# A comparison of transverse speed of sound, Fermi velocity and lattice parameter a among crystals with the fcc structure

The transverse speed of sound, Fermi velocity and lattice parameter a shown below for 10 crystals with the fcc structure were calculated with AM05, with every run done in VASP.

<table>
<tr><th>crystal</th><th>transverse speed of sound (km/s)</th><th>mean Fermi velocity (×10⁵ m/s)</th><th>a (Å)</th></tr>
<tr><td>Cu</td><td>2.5</td><td>11.0</td><td>3.5659</td></tr>
<tr><td>Pd</td><td>2.1</td><td>3.0</td><td>3.8687</td></tr>
<tr><td>Fe</td><td>4.5</td><td>3.8</td><td>3.4005</td></tr>
<tr><td>Rh</td><td>3.8</td><td>6.2</td><td>3.7713</td></tr>
<tr><td>Pt</td><td>1.8</td><td>4.3</td><td>3.9067</td></tr>
<tr><td>Ag</td><td>1.8</td><td>14.1</td><td>4.0527</td></tr>
<tr><td>Ti</td><td>2.8</td><td>3.5</td><td>4.0574</td></tr>
<tr><td>Au</td><td>1.1</td><td>13.4</td><td>4.0746</td></tr>
<tr><td>Al</td><td>3.7</td><td>14.8</td><td>4.0067</td></tr>
<tr><td>Ru</td><td>4.0</td><td>7.0</td><td>3.7605</td></tr>
</table>

Crystals with a higher transverse speed of sound tend to have a smaller lattice parameter a, though not without exceptions. Ti goes against the trend when set beside Pt. Its transverse speed of sound is higher, 2.8 km/s against 1.8 km/s, while its lattice parameter a is larger, 4.0574 Å against 3.9067 Å. Likewise, Rh has a higher transverse speed of sound than Cu (3.8 km/s and 2.5 km/s), and yet the lattice parameter a is larger for Rh, with 3.7713 Å as opposed to 3.5659 Å for Cu. Fe has the highest transverse speed of sound in the set, at 4.5 km/s, while the lowest transverse speed of sound belongs to Au, at 1.1 km/s.